### Minimum direct gap, ionisation energy and electron affinity of films that contain oxygen

We run LDA calculations in Quantum ESPRESSO on 11 films that contain oxygen and collect their minimum direct gap, ionisation energy and electron affinity in the table below. The structures we start from come out of an earlier relaxation with PBE, not with the method used here.

| crystal | crystal structure | film | minimum direct gap (eV) | ionisation energy (eV) | electron affinity (eV) |
|---|---|---|---|---|---|
| Li2CO3(001) | C2/c | 5.8 Å | 5.158 | 6.3 | 1.26 |
| BaCO3(11-20) | R3m | 5.4 Å | 4.120 | 5.6 | 1.54 |
| ZrO2(010) | P2_1/c | 10.5 Å | 2.107 | 4.0 | 1.90 |
| MgBeO2(11-20) | P3m1 | 9.1 Å | 3.548 | 5.7 | 2.19 |
| Al2O3(0001) | R-3c | 4.4 Å | 3.353 | 5.9 | 2.58 |
| SiO2(110) | C222_1 | 4.4 Å | 5.334 | 8.6 | 3.29 |
| Ta2O5(010) | – | 13 Å, O at the surface | 1.893 | 6.0 | 5.09 |
| ZnO(11-20) | wurtzite | 8.2 Å | 1.297 | 6.5 | 5.22 |
| Ga2SiGeO7(010) | Cm | 4.1 Å | 0.537 | 6.5 | 5.97 |
| GeO2(0001) | P3_221 | 7.7 Å | 2.584 | 8.5 | 6.00 |
| In2O3(10-11) | R-3c | 9.2 Å | 0.819 | 7.0 | 6.15 |

- If we scan the minimum direct gap column, SiO2(110) comes out on top and Ga2SiGeO7(010) ends up at the bottom.
- Minimum direct gap and electron affinity tend to pull in opposite directions here: a larger minimum direct gap usually comes with a smaller electron affinity.
- One exception shows up with SiO2(110) and ZrO2(010): SiO2(110) has the larger minimum direct gap (5.334 eV against 2.107 eV), and still its electron affinity is larger, 3.29 eV against 1.90 eV.